## Minimum direct gaps of crystals of three elements

Using CP2K 2026.2 at the PBEsol level, the minimum direct gaps were computed for 13 crystals of three elements, and the table below reports them. Unlike the other columns, the mean atomic mass comes from the formula of each crystal rather than from the calculations.

| crystal | minimum direct gap (eV) | mean atomic mass (u) |
|---|---|---|
| LiAlO2 (P4_12_12) | 4.5 | 16.5 |
| Ti2GeO6 (C222) | 3.7 | 29.4 |
| KTcO4 (I4_1/a) | 3.5 | 33.3 |
| ZnSiN2 (R-3m) | 2.7 | 30.4 |
| SrTiO3 (R3m) | 2.4 | 36.7 |
| SrTiO3 (Amm2) | 2.3 | 36.7 |
| Ce2HfO6 (Immm) | 2.2 | 61.6 |
| NaNbS2 (P6_3/mmc) | 1.4 | 45.0 |
| K2PtBr6 (P4/mnc) | 1.3 | 83.6 |
| SiSn3O8 (P2/m) | 1.2 | 42.7 |
| NbAsO4 (Cmmm) | 0.7 | 38.6 |
| GaInO3 (I4/mcm) | 0.4 | 46.5 |
| Ge2SnTe3 (Cm) | 0.3 | 107.8 |

Among all entries, LiAlO2 shows the largest minimum direct gap and Ge2SnTe3 the smallest minimum direct gap, with values of 4.5 eV and 0.3 eV respectively. As a broad tendency, the crystals with a larger minimum direct gap are the ones with a lower mean atomic mass, though not in every case.

The tendency does not hold for Ce2HfO6 and NbAsO4. Here the crystal with the larger minimum direct gap is Ce2HfO6 (2.2 eV against 0.7 eV), but the mean atomic mass of Ce2HfO6 (61.6 u) is higher than that of NbAsO4 (38.6 u). The comparison of K2PtBr6 with GaInO3 gives another exception. Although the minimum direct gap of K2PtBr6 is larger at 1.3 eV, against 0.4 eV for GaInO3, its mean atomic mass of 83.6 u is higher than the 46.5 u found for GaInO3.